# Calculated longitudinal speed of sound, band gap and Debye temperature of crystals that contain phosphorus

Calculated values of the longitudinal speed of sound, band gap and Debye temperature follow for 6 crystals that contain phosphorus. The method is r2SCAN, and the program is VASP.

| crystal | structure | longitudinal speed of sound (km/s) | band gap (eV) | elastic Debye temperature (K) |
|---|---|---|---|---|
| Mo3P2C | R32 | 7.7 | 0.0 | 610.41 |
| MoP | WC type | 7.6 | 0.0 | 607.31 |
| Y3AlP4 | Pm-3m | 6.4 | 0.0 | 445.82 |
| In2CdSnAs2P2 | Fmm2 | 4.4 | 0.4 | 267.41 |
| K5SrCaP3 | I-4m2 | 4.5 | 0.9 | 269.59 |
| CdSiP2 | I-42d | 6.0 | 1.6 | 394.93 |

Crystals with a larger band gap mostly have a lower Debye temperature. CdSiP2 and In2CdSnAs2P2 run against this tendency. CdSiP2 has the larger band gap, 1.6 eV against 0.4 eV, but its Debye temperature, 394.93 K, is higher than the 267.41 K of In2CdSnAs2P2.